# Band gap and formation energy, crystals that contain calcium

The table lists band gap and formation energy for 13 crystals that contain calcium, calculated with LDA in SIESTA.

| crystal | band gap (eV) | formation energy (eV/atom) |
|---|---|---|
| CaZn3Cu2 (Cmmm) | 0.000 | -0.206 |
| Ca4As2S (P3m1) | 0.000 | -1.107 |
| CaCuSeO (Pmmm) | 0.000 | -1.162 |
| Ca4SiI4 (P-43m) | 0.525 | -1.187 |
| Ca4SiI3Br (P-43m) | 0.603 | -1.284 |
| RbCaLi2Se4 (I4mm) | 0.000 | -1.311 |
| CaCdCu2Sn4O8 (I4mm) | 0.000 | -1.468 |
| Ca4SiBr4 (P-43m) | 0.525 | -1.542 |
| Ca4As2O (I4/mmm) | 1.082 | -1.997 |
| CaSnO2 (Pmma) | 0.632 | -2.393 |
| Ca2CuCl2O2 (I4/mmm) | 0.000 | -2.462 |
| CaTaNO2 (P4mm) | 1.116 | -2.842 |
| BaCaHf2O6 (Pmm2) | 3.496 | -3.831 |

- Of all entries, CaZn3Cu2 has the highest formation energy, -0.206 eV/atom, and BaCaHf2O6 the lowest formation energy, -3.831 eV/atom.
- A higher formation energy generally goes with a smaller band gap here, though not in every case.
- Compare Ca4SiI3Br and Ca2CuCl2O2. Ca4SiI3Br has a higher formation energy (-1.284 eV/atom vs -2.462 eV/atom), but its band gap is larger: 0.603 eV vs 0.000 eV.

Band gaps from LDA are usually smaller than measured ones.